Table of maximum shift of a host atom, defect formation energy and outward shift of the neighbours for point defects in crystals that contain cadmium

The table lists maximum shift of a host atom, defect formation energy and outward shift of the neighbours for 7 point defects in crystals that contain cadmium, calculated with LDA in the unnamed plane-wave code.

```
crystal       crystal structure                                             defect  max. shift of a host atom (Å)  defect formation energy (eV)  mean outward shift of neighbours (Å)
Cd7Te2S5                    R3m         Cd vacancy (site 2 of 7), cell of 41 atoms                           0.51                          2.90                                -0.180
Zn3BeCd4Te8                  Pm  Zn-on-Cd antisite (site 2 of 4), cell of 32 atoms                           0.16                         -0.12                                -0.132
MgSc4Al2Cd                 R-3m                Al-on-Cd antisite, cell of 32 atoms                           0.03                         -0.32                                -0.034
Mg3Cd5Te6Se2                R3m  Mg-on-Cd antisite (site 2 of 5), cell of 48 atoms                           0.02                         -0.96                                -0.021
CdPbTe2                    R-3m                Te-on-Cd antisite, cell of 28 atoms                           0.08                          1.26                                 0.077
Be5CdO6                      Cm          O vacancy (site 5 of 6), cell of 35 atoms                           0.51                          6.31                                 0.085
YInCdO4                     R3m                       In vacancy, cell of 27 atoms                           0.41                          8.45                                 0.344
```

A larger maximum shift of a host atom tends to go with a higher defect formation energy in this set. The Cd vacancy in Cd7Te2S5 and the In vacancy in YInCdO4 go against this: the Cd vacancy in Cd7Te2S5 has the larger maximum shift of a host atom (0.51 Å against 0.41 Å), yet its defect formation energy is lower, 2.90 eV against 8.45 eV. Defect energies are for neutral defects, with atoms exchanged with the pure elements.